For 18 crystals of four elements, the table gives the elastic constant C13 and Young's modulus obtained from MACE-MPA-0 calculations in MACE 0.3.16.

| crystal | structure | C13 (GPa) | Young's modulus (GPa) |
|---|---|---|---|
| Cs2AgSbI6 | P4/mmm | 8.1 | 19 |
| Sr2Mg3As2O2 | I4/mmm | 32.0 | 116 |
| Ba2NbSnO6 | I4/m | 34.5 | 166 |
| In2CuBiSe2 | I-4m2 | 39.5 | 40 |
| CaBiAsO6 | P312 | 50.0 | 123 |
| YAlAsN | P3m1 | 52.0 | 47 |
| KLaCrO4 | I4mm | 75.4 | 90 |
| HfAg2PbO4 | P-3m1 | 77.7 | 48 |
| TiNbSiC | P4/mmm | 80.2 | 196 |
| Sr2ZrTiO6 | P4/mmm | 85.9 | 236 |
| Ba2NbGaO6 | P4/mmm | 90.5 | 201 |
| HfTiWC | R3m | 92.5 | 140 |
| SrGe2PbO6 | P4/mmm | 118.9 | 249 |
| NbAlWC | P6_3mc | 121.9 | 247 |
| AlCoRuSn | P4mm | 122.0 | 210 |
| Zn2AgBO4 | I-42m | 122.2 | 134 |
| HfV5CN5 | P3m1 | 222.5 | 302 |
| TaAlW4Mo2 | P4/mmm | 222.7 | 253 |

The highest Young's modulus in the table belongs to HfV5CN5 (302 GPa), the lowest to Cs2AgSbI6 (19 GPa). The elastic constant C13 and the Young's modulus tend to rise together: crystals with a higher elastic constant C13 mostly show a higher Young's modulus. An exception is Zn2AgBO4 against Sr2ZrTiO6: Zn2AgBO4 has the higher elastic constant C13 of the two (122.2 GPa against 85.9 GPa), yet its Young's modulus of 134 GPa is lower than that of Sr2ZrTiO6 (236 GPa).

Calculations of this kind do not show whether all of these crystals can be made, and some exist only on paper.